## Computed Debye temperature and mean nearest-neighbour distance for a set of crystals that contain niobium

In the table, 14 crystals that contain niobium are listed together with their Debye temperature and mean nearest-neighbour distance, obtained from PET-OMat-S calculations performed in UPET 0.3.1.

| crystal | elastic Debye temperature (K) | mean nearest-neighbour distance (Å) |
|---|---|---|
| NbFeO4 (Cmmm) | 577.5 | 2.013 |
| NbFePb2O6 (Pmm2) | 242.9 | 2.015 |
| Ta3NbO8 (P2/m) | 492.0 | 2.018 |
| Nb2CrN3 (I4/mmm) | 588.5 | 2.114 |
| ZrHfNb2N4 (Pmm2) | 582.1 | 2.246 |
| TiNbCo4 (R3m) | 506.0 | 2.484 |
| NbMnAs2 (P-3m1) | 400.7 | 2.533 |
| TiNbSi2 (Pmmm) | 463.8 | 2.602 |
| Nb3V3Mn2 (R3m) | 330.7 | 2.605 |
| NbPdW2Si5 (Cm) | 391.5 | 2.611 |
| Nb2GaRh (Pmmm) | 359.6 | 2.756 |
| TaNbAgMo3 (Cmm2) | 240.8 | 2.766 |
| TiNb (Cmmm) | 251.7 | 2.829 |
| Ta3Nb (Fm-3m) | 174.7 | 2.874 |

An inverse relation between mean nearest-neighbour distance and Debye temperature is observed: a larger mean nearest-neighbour distance mostly goes with a lower Debye temperature. Compare TiNbSi2 and NbFePb2O6: the mean nearest-neighbour distance is larger for TiNbSi2 (2.602 Å against 2.015 Å), whereas the Debye temperature of TiNbSi2 is higher (463.8 K against 242.9 K). This does not follow the tendency. The Debye temperatures range from 174.7 K for Ta3Nb to 588.5 K for Nb2CrN3.

The calculations do not establish that every crystal listed can be made. Some of them are purely hypothetical.